### Table of shear modulus and elastic constant C11 for crystals that contain silicon

Each of the 6 crystals that contain silicon in the table was calculated with GFN1-xTB in tblite 0.8.0, and the columns give the shear modulus and elastic constant C11 that came out.

```
crystal           shear modulus (GPa)  C11 (GPa)
SiGeSn2 (P-4m2)                    16      82.78
TaSi4Ge5 (I-4m2)                   16     109.61
SiSn7 (P-43m)                      18      77.68
Si6SnPb (P-42m)                    29      99.42
Si14GeSn (P-4m2)                   42     142.97
CoSi (P2_13)                       74     316.79
```

Most crystals with a higher shear modulus also show a higher elastic constant C11, but this holds as a tendency rather than a rule. The tendency does not hold for SiSn7 and TaSi4Ge5. The shear modulus of SiSn7 is higher, 18 GPa compared with 16 GPa, but its elastic constant C11, 77.68 GPa, is lower than that of TaSi4Ge5, 109.61 GPa. In the elastic constant C11 column the two ends are CoSi and SiSn7: CoSi has the highest elastic constant C11 with 316.79 GPa, and SiSn7 the lowest elastic constant C11 with 77.68 GPa.